Here we look at 7 films with (110) faces. For each one, the table gives the work function and density of states near the Fermi level, calculated with rev-vdW-DF2 using CP2K. The atomic positions and cell shapes come from an earlier relaxation with r2SCAN.

| crystal | crystal structure | film | work function (eV) | DOS within 0.2 eV of the Fermi level (states/eV per atom) |
|---|---|---|---|---|
| Ta2CN(110) | Cmc2_1 | 8.2 Å | 3.309 | 0.43 |
| Zr2AsN(110) | P4/mmm | 10.1 Å | 4.038 | 0.46 |
| HfTiNbC3(110) | I4mm | 8.9 Å | 4.246 | 0.24 |
| TaC(110) | zinc blende | 3.4 Å | 4.690 | 1.20 |
| V8Au(110) | I4/mmm | 18.8 Å | 4.745 | 1.23 |
| Ta5RuW4(110) | P4/mmm | 4.5 Å | 4.881 | 1.32 |
| Al2CuIr(110) | Cmme | 6.4 Å | 5.073 | 0.49 |

Among these crystals, the work function is largest for Al2CuIr(110), where it reaches 5.073 eV. It is smallest for Ta2CN(110), at 3.309 eV. There is a tendency in the table: where the work function is larger, the density of states near the Fermi level is usually higher as well. It is a tendency, not a strict law, so some crystals may not follow it.

One exception is given by Al2CuIr(110) and V8Au(110), with values of work function of 5.073 eV and 4.745 eV and values of density of states near the Fermi level of 0.49 states/eV per atom and 1.23 states/eV per atom. Here the crystal with the larger work function, Al2CuIr(110), has the lower density of states near the Fermi level. If we pick out the 3 crystals that contain carbon, their mean work function comes to 4.082 eV. The others have a mean work function of 4.684 eV.